## Calculated minimum direct gap, Poisson's ratio and transverse speed of sound for crystals that contain nitrogen

Here are calculated minimum direct gap, Poisson's ratio and transverse speed of sound for 10 crystals that contain nitrogen. The calculations were done with PBEsol in VASP.

| crystal | structure | minimum direct gap (eV) | Poisson's ratio | transverse speed of sound (km/s) |
|---|---|---|---|---|
| ScAlIn2N4 | Pm | 1.0 | 0.329 | 3.290 |
| Sc5GaN6 | P-6m2 | 1.5 | 0.321 | 4.133 |
| GaInN2 | R3m | 0.2 | 0.302 | 3.265 |
| AlNO4 | P3_221 | 5.7 | 0.296 | 3.517 |
| Y2InN3 | P-3m1 | 1.9 | 0.264 | 3.771 |
| GaIn2N3 | Immm | 0.4 | 0.257 | 3.667 |
| Y2Sc2AlInN6 | P2/m | 0.8 | 0.254 | 4.449 |
| AlBN2 | P-4m2 | 2.9 | 0.228 | 7.256 |
| YSc2AlN4 | I4/mmm | 0.3 | 0.216 | 5.449 |
| GaB2N3 | Imm2 | 3.1 | 0.196 | 6.773 |

Poisson's ratio ranges from 0.196 for GaB2N3 up to 0.329 for ScAlIn2N4. As a rule, the higher the Poisson's ratio, the lower the transverse speed of sound, although the trend is not strict. Sc5GaN6 does not fit the trend. Compared with AlNO4, its Poisson's ratio is higher (0.321 against 0.296), while its transverse speed of sound is higher (4.133 km/s against 3.517 km/s).